The following data cover 14 sheets that contain boron. For each crystal they give the mean nearest-neighbour distance, ionisation energy, band gap and in-plane Young's modulus, calculated with PBEsol in VASP.

| crystal | mean nearest-neighbour distance (Å) | ionisation energy (eV) | band gap (eV) | in-plane Young's modulus (N/m) |
|---|---|---|---|---|
| AlBSb2 | 2.256 | 4.9 | 0.7 | 56.7 |
| BAs | 1.946 | 5.0 | 0.7 | 118.2 |
| B3P2N | 1.592 | 4.4 | 0.8 | 163.8 |
| B6P5N | 1.703 | 5.2 | 1.2 | 146.9 |
| AlB3P4 | 1.914 | 5.3 | 1.4 | 99.7 |
| Al3BP4 | 2.057 | 5.4 | 1.4 | 69.0 |
| AlBAs2 | 2.055 | 5.2 | 1.4 | 72.6 |
| AlBP2 | 1.963 | 5.3 | 1.6 | 82.3 |
| B3PN2 | 1.537 | 4.7 | 2.0 | 208.6 |
| Al3BN4 | 1.619 | 5.4 | 3.0 | 135.4 |
| B6PN5 | 1.479 | 5.3 | 3.2 | 233.7 |
| AlBN2 | 1.535 | 5.3 | 3.4 | 147.1 |
| AlB2N3 | 1.516 | 5.5 | 3.9 | 184.6 |
| AlB3N4 | 1.497 | 5.7 | 4.2 | 183.3 |

- With 1.537 Å and 1.516 Å, the mean nearest-neighbour distances of B3PN2 and AlB2N3 are close. Their band gaps of 2.0 eV and 3.9 eV are not.
- Where the mean nearest-neighbour distance is larger, the band gap is usually smaller.
- One exception concerns AlBP2 and B3P2N. Of the two, AlBP2 has the larger mean nearest-neighbour distance, at 1.963 Å compared with 1.592 Å. Its band gap of 1.6 eV is nevertheless larger than the 0.8 eV found for B3P2N.
- The mean band gap is 2.7 eV over the 8 crystals that contain nitrogen. Over all other crystals it is 1.2 eV.